# Density of states near the Fermi level, minimum optical phonon frequency and electron–phonon coupling constant of crystals that contain silver

We ran PBEsol calculations in the unnamed code for 8 crystals that contain silver. The table shows the resulting density of states near the Fermi level, minimum optical phonon frequency and electron–phonon coupling constant.

```
crystal     structure  DOS within 0.2 eV of the Fermi level (states/eV per atom)  min. optical phonon at Γ (cm⁻¹)  electron–phonon coupling λ
AgAuSn2         P-3m1                                                       0.35                               69                         0.5
Al5Ag            C2/m                                                       0.38                               94                         0.5
Al7Ag           Fm-3m                                                       0.31                               80                         0.4
InCuAg   half-Heusler                                                       0.38                              118                         0.4
InAg6Sn         P-6m2                                                       0.30                               66                         0.3
Ag5Sn              C2                                                       0.27                               70                         0.3
ZrAg           P4/nmm                                                       0.56                              129                         0.3
NaAg2     cubic Laves                                                       0.27                               64                         0.2
```

The minimum optical phonon frequency and the density of states near the Fermi level mostly go together: a higher minimum optical phonon frequency usually means a higher density of states near the Fermi level. Ag5Sn is an exception. Its minimum optical phonon frequency is higher than that of InAg6Sn (70 cm⁻¹ against 66 cm⁻¹), but its density of states near the Fermi level is lower (0.27 states/eV per atom against 0.30 states/eV per atom).